Using SIESTA, I obtained the elastic constant C12, transverse speed of sound, longitudinal speed of sound and elastic constant C33 of 12 crystals that contain cadmium at the LDA level. These calculated values are listed in the table.

| crystal | structure | C12 (GPa) | transverse speed of sound (km/s) | longitudinal speed of sound (km/s) | C33 (GPa) |
|---|---|---|---|---|---|
| ZnCdO2 | P3m1 | 113.0 | 1.91 | 5.07 | 220 |
| CdCuO2 | P-4m2 | 249.6 | 2.16 | 5.10 | 137 |
| BeCd2Se3 | P3m1 | 45.6 | 1.81 | 3.97 | 131 |
| CdSe | NiAs type | 66.6 | 1.59 | 3.80 | 131 |
| CdS | wurtzite | 67.7 | 1.85 | 4.42 | 114 |
| ZnCd2Se3 | P3m1 | 54.0 | 1.67 | 3.90 | 106 |
| CdO | wurtzite | 124.5 | 1.47 | 4.30 | 95 |
| CdHgSeS | P3m1 | 57.1 | 1.31 | 3.41 | 95 |
| CdGeSe | P3m1 | 27.6 | 1.97 | 3.76 | 92 |
| MgCdHgTe3 | P3m1 | 37.7 | 1.46 | 3.23 | 66 |
| Cd3Te2Se | I-4m2 | 34.2 | 1.55 | 3.45 | 61 |
| CdAg2GeTe4 | I-42m | 46.6 | 1.45 | 3.36 | 61 |

As a rule, though not without exception, a crystal with a higher longitudinal speed of sound also has a higher transverse speed of sound here. The trend breaks down for CdO relative to CdGeSe. Its longitudinal speed of sound is higher, at 4.30 km/s against 3.76 km/s, but its transverse speed of sound is lower, at 1.47 km/s against 1.97 km/s. Although the longitudinal speed of sound is almost equal for CdSe (3.80 km/s) and CdGeSe (3.76 km/s), the transverse speed of sound is 1.59 km/s for the former and 1.97 km/s for the latter.